For 18 crystals that contain gallium we calculated the density and volume per atom with PET-MAD-S 1.6 in UPET, and the results are gathered in the table below. The mean atomic mass in the table was not calculated but simply worked out from each formula.

| crystal | mean atomic mass (u) | density (g/cm³) | volume per atom (Å³) |
|---|---|---|---|
| ZrGa3 (I4/mmm) | 75 | 7.3 | 17.1 |
| AlGa3P4 (Amm2) | 45 | 3.7 | 20.3 |
| Al5GaSb6 (P3m1) | 78 | 4.4 | 29.4 |
| AlGa4InP6 (P3m1) | 51 | 4.0 | 21.2 |
| Ga2SbCl (R-3m) | 74 | 5.0 | 24.4 |
| Al2Ga2GeO8 (C2/m) | 30 | 4.9 | 10.3 |
| Ga2Cd3Pt3 (Pmm2) | 133 | 12.5 | 17.6 |
| Al3Ga2Sb4As (R3m) | 78 | 4.7 | 27.9 |
| Al3Ga3Sb2As2P2 (Pm) | 62 | 4.3 | 23.9 |
| AlGaO3 (P2_1) | 29 | 3.5 | 13.8 |
| AlGaAsP (R3m) | 51 | 3.9 | 21.6 |
| GaAlP2 (P-4m2) | 40 | 3.2 | 20.4 |
| Al2Ga (Immm) | 41 | 4.2 | 16.2 |
| ScTaGa2As2 (F222) | 86 | 8.4 | 17.1 |
| GaIn5N6 (P3m1) | 61 | 6.8 | 14.9 |
| Al2GaN3 (Cmc2_1) | 28 | 4.3 | 10.7 |
| AgGaS2 (P3m1) | 60 | 5.3 | 18.9 |
| YScGaAu (P-43m) | 100 | 7.9 | 21.1 |

Looking at the density, the values span from 3.2 g/cm³ for GaAlP2 to 12.5 g/cm³ for Ga2Cd3Pt3. Sorting the table by mean atomic mass shows the density mostly rising with it, so crystals with a higher mean atomic mass usually have a higher density. AlGa3P4 and Al2GaN3 break the pattern: AlGa3P4 has the higher mean atomic mass of the two (45 u versus 28 u), and still its density (3.7 g/cm³) is lower than that of Al2GaN3 (4.3 g/cm³). The comparison between AlGa3P4 and Al2GaN3 shows that heavier atoms do not guarantee a higher density. In AlGa3P4 the volume per atom is 20.3 Å³ against 10.7 Å³, which is enough to make it the less dense crystal, as density is mean atomic mass over volume per atom. Averaged over the 11 crystals that contain aluminium, the density is 4.1 g/cm³, compared with 7.6 g/cm³ for the rest.